Computed values of mean nearest-neighbour distance and surface energy for films with (0001) faces

The table lists the mean nearest-neighbour distance and surface energy of 16 films with (0001) faces, calculated with PET-OMat-S in UPET.

| crystal | crystal structure | film | mean nearest-neighbour distance (Å) | surface energy (J/m²) |
|---|---|---|---|---|
| Pd(0001) | hcp | 6.8 Å | 2.7750 | 1.2 |
| K3Sb(0001) | P6_3/mmc | 10.7 Å | 3.5904 | 0.2 |
| Lu(0001) | hcp | 5.5 Å | 3.2746 | 0.9 |
| Cu(0001) | hcp | 8.4 Å | 2.5490 | 1.4 |
| Ti3Se4(0001) | P6_3/m | 8.9 Å | 2.5025 | 0.7 |
| Ti3Sn(0001) | P6_3/mmc | 9.5 Å | 2.8128 | 1.4 |
| Pt2Rh(0001) | CdI2 type | 6.8 Å | 2.7429 | 1.4 |
| Pt2Sn3(0001) | P6_3/mmc | 19.5 Å | 2.7492 | 0.7 |
| Mn3Pt(0001) | P6_3/mmc | 6.0 Å | 2.5237 | 2.2 |
| Ag(0001) | P6_3/mmc | 4.8 Å | 2.9324 | 0.7 |
| Ni3S2(0001) | R32 | 4.7 Å | 2.1955 | 1.2 |
| SiO2(0001) | P3_221 | 11.0 Å | 1.6030 | 2.2 |
| Ti(0001) | P6/mmm | 9.3 Å | 2.6549 | 1.8 |
| AlCoO3(0001) | R-3 | 8.6 Å | 1.8169 | 1.5 |
| PdPt3Bi8(0001) | R-3 | 7.8 Å | 2.8294 | 0.6 |
| Te(0001) | P3_121 | 13.9 Å | 2.8464 | 0.4 |

In most cases, where the surface energy is higher, the mean nearest-neighbour distance is smaller. Ti3Sn(0001) and Ti3Se4(0001) go against this tendency: Ti3Sn(0001) has the higher surface energy of the two (1.4 J/m² against 0.7 J/m²), yet its mean nearest-neighbour distance, 2.8128 Å, is larger than that of Ti3Se4(0001), 2.5025 Å. Ti(0001) and Ni3S2(0001) form a second exception: Ti(0001) has the higher surface energy (1.8 J/m² against 1.2 J/m²), yet its mean nearest-neighbour distance is larger (2.6549 Å against 2.1955 Å).